Table of density of states near the Fermi level and shear modulus for crystals of two elements

The following table gives density of states near the Fermi level and shear modulus for 14 crystals of two elements. Each value is a calculated one. The method is r2SCAN+D3(BJ), and the program is VASP.

| crystal | DOS within 0.2 eV of the Fermi level (states/eV per atom) | shear modulus (GPa) |
|---|---|---|
| TiSe2 (P6_3mc) | 0.258 | 22 |
| TiSe2 (P6_3/mmc) | 0.281 | 20 |
| SnTe2 (R-3m) | 0.533 | 12 |
| TiSe2 (CdI2 type) | 0.229 | 27 |
| Al2Au (antifluorite) | 0.291 | 46 |
| In2Au (antifluorite) | 0.327 | 23 |
| Ga2Au (antifluorite) | 0.285 | 10 |
| SnSb (rock salt) | 0.363 | 32 |
| TaS2 (CdI2 type) | 0.500 | 35 |
| SnAs (rock salt) | 0.297 | 41 |
| CdSe (rock salt) | 0.182 | 36 |
| RuS2 (P6_3/mmc) | 0.803 | 25 |
| HfTe2 (P6_3/mmc) | 0.177 | 17 |
| TiTe2 (CdI2 type) | 0.419 | 22 |

In this set, the shear modulus does not follow the density of states near the Fermi level in any clear way. The series Al2Au 46 GPa, Ga2Au 10 GPa, In2Au 23 GPa changes one element down a group. Its shear modulus follows no single direction.